Here we list 12 point defects in crystals that contain tellurium together with their change in volume per atom and density of states near the Fermi level. The values are results of PBE+D3(BJ) calculations that we run in VASP.

<table>
<tr><th>crystal</th><th>crystal structure</th><th>defect</th><th>change in volume (%)</th><th>DOS within 0.4 eV of the Fermi level (states/eV per atom)</th></tr>
<tr><td>Pt5Te2Se3S5</td><td>Cm</td><td>10% Bi</td><td>5.398</td><td>0.27</td></tr>
<tr><td>Mo4Te5Se3</td><td>Pm</td><td>25% In</td><td>4.305</td><td>0.49</td></tr>
<tr><td>GaSbTe3</td><td>R3m</td><td>25% Pb</td><td>3.314</td><td>0.42</td></tr>
<tr><td>VMoTeS3</td><td>P3m1</td><td>In-doped, cell of 24 atoms</td><td>2.433</td><td>0.55</td></tr>
<tr><td>ScVTe2Se2</td><td>P-6m2</td><td>Sb-doped, cell of 24 atoms</td><td>2.030</td><td>0.68</td></tr>
<tr><td>Mo4Te3SeS4</td><td>P3m1</td><td>25% Cl</td><td>0.973</td><td>0.30</td></tr>
<tr><td>TiMoTe2S2</td><td>P-6m2</td><td>25% Nb</td><td>0.699</td><td>0.68</td></tr>
<tr><td>ZrTe2</td><td>CdI2 type</td><td>25% Ta, +1.5% biaxial strain in the (0001) plane</td><td>-0.630</td><td>0.43</td></tr>
<tr><td>TiSnTe4</td><td>P3m1</td><td>V-doped, cell of 24 atoms</td><td>-0.746</td><td>0.63</td></tr>
<tr><td>ZrHfTe2Se2</td><td>P2/m</td><td>12.5% Sb</td><td>-1.177</td><td>0.29</td></tr>
<tr><td>Sn2TeSeS2</td><td>P3m1</td><td>12.5% As</td><td>-1.180</td><td>0.33</td></tr>
<tr><td>As2TeC2</td><td>P-3m1</td><td>S-doped, cell of 35 atoms</td><td>-1.207</td><td>0.25</td></tr>
</table>

In this table, density of states near the Fermi level and change in volume per atom show no clear relation.